Given: the linear thermal expansion coefficient at 300 K, elastic constant C33, elastic constant C12 and estimated Vickers hardness of 15 crystals of space group I-42m, as calculated with PET-OMAD-S in UPET.

| crystal | linear thermal expansion at 300 K (×10⁻⁶/K) | C33 (GPa) | C12 (GPa) | estimated Vickers hardness (GPa) |
|---|---|---|---|---|
| AlIn3Sb4 | 6.0 | 63.3 | 33 | 3.31 |
| In4SbAs3 | 6.6 | 72.2 | 40 | 3.69 |
| Al3GaSb4 | 3.4 | 73.8 | 34 | 4.34 |
| AlIn3As4 | 4.4 | 78.7 | 45 | 3.99 |
| In4SbP3 | 7.4 | 81.5 | 46 | 4.19 |
| In4AsP3 | 4.2 | 87.6 | 49 | 4.55 |
| AlGa2InAs4 | 5.2 | 89.8 | 47 | 4.82 |
| Al4SbAs3 | 3.2 | 92.9 | 46 | 5.26 |
| Ga4SbAs3 | 6.0 | 93.0 | 42 | 5.56 |
| GaAl3As4 | 4.0 | 98.9 | 50 | 5.54 |
| Ga3InP4 | 4.8 | 109.8 | 58 | 5.85 |
| Al3InP4 | 2.8 | 111.2 | 62 | 5.72 |
| AlGa2InP4 | 4.1 | 111.8 | 59 | 5.78 |
| InB3P4 | 3.0 | 210.6 | 82 | 12.66 |
| GaAl3N4 | 3.2 | 278.7 | 148 | 16.68 |

The highest elastic constant C12 belongs to GaAl3N4, at 148 GPa, and the lowest elastic constant C12 to AlIn3Sb4, at 33 GPa. As a tendency, the elastic constant C33 is higher where the elastic constant C12 is higher. The tendency does not hold for In4AsP3 against Ga4SbAs3. With an elastic constant C12 of 49 GPa against 42 GPa, In4AsP3 still has an elastic constant C33 of 87.6 GPa, which is lower than the 93.0 GPa of Ga4SbAs3. Across Al4SbAs3 46 GPa, Ga4SbAs3 42 GPa, In4SbAs3 40 GPa, where one element moves down its group, the elastic constant C12 drops step by step.